Using the unnamed code with LDA, I obtained the layer spacing and mean nearest-neighbour distance of 10 sheets that contain selenium, listed in the table below.

| crystal | form | layer spacing (Å) | mean nearest-neighbour distance (Å) |
|---|---|---|---|
| Pt3Se4S2 | 2 layers | 4.7891 | 2.4303 |
| Sc3BiTe5Se | 2 layers | 9.8772 | 2.7795 |
| HfSe2 | parallel, Se over Se | 6.6238 | 2.6348 |
| ZrSnSe2S2 | 3 layers | 5.7671 | 2.5893 |
| Sb4Te4SeS | 2 layers | 9.7936 | 2.8134 |
| SnSeS | 3 layers | 5.7800 | 2.6136 |
| Bi3Se4 | 2 layers | 12.2137 | 2.8760 |
| ZnSnSe2 | 3 layers | 7.6960 | 2.5234 |
| Bi2Te2Se | 2 layers | 9.8179 | 3.0208 |
| GaInSeS | 3 layers | 7.8588 | 2.4690 |

The mean nearest-neighbour distance ranges from 2.4303 Å for Pt3Se4S2 to 3.0208 Å for Bi2Te2Se. Crystals with a larger layer spacing tend to have a larger mean nearest-neighbour distance as well, although the trend is not without exceptions. For GaInSeS and SnSeS, the trend is reversed: GaInSeS has the larger layer spacing of the two (7.8588 Å and 5.7800 Å), but the mean nearest-neighbour distance of GaInSeS (2.4690 Å) is smaller than that of SnSeS (2.6136 Å).